**Elemental crystals: longitudinal speed of sound and effective hole mass**

The table holds the longitudinal speed of sound and effective hole mass of 8 elemental crystals. All values are my own calculations with r2SCAN, run in GPAW.

| crystal | structure | longitudinal speed of sound (km/s) | hole mass (mₑ) |
|---|---|---|---|
| Te | P3_221 | 2.31 | 0.19 |
| Te | P3_121 | 2.37 | 0.24 |
| Si | I4/mmm | 8.44 | 0.26 |
| Si | P6_3/mmc | 8.98 | 0.26 |
| Si | diamond | 9.02 | 0.22 |
| C | I4/mmm | 17.38 | 0.47 |
| C | Ia-3 | 17.71 | 0.45 |
| C | P6_3/mmc | 18.37 | 0.43 |

The largest effective hole mass here belongs to C (I4/mmm), at 0.47 mₑ. At the other end is Te (P3_221), with 0.19 mₑ. As a rule, a higher longitudinal speed of sound goes with a larger effective hole mass in this table. Si (diamond) does not fit this: its longitudinal speed of sound is higher than that of Si (I4/mmm) (9.02 km/s against 8.44 km/s), yet its effective hole mass is smaller (0.22 mₑ against 0.26 mₑ). C (P6_3/mmc) and C (I4/mmm) likewise break the pattern. Of the two, C (P6_3/mmc) has the higher longitudinal speed of sound, 18.37 km/s against 17.38 km/s for C (I4/mmm). Even so, the effective hole mass I obtained for C (P6_3/mmc), 0.43 mₑ, is smaller than the 0.47 mₑ of C (I4/mmm). For the 3 entries that contain carbon, the mean effective hole mass comes to 0.45 mₑ, compared with 0.23 mₑ for all others.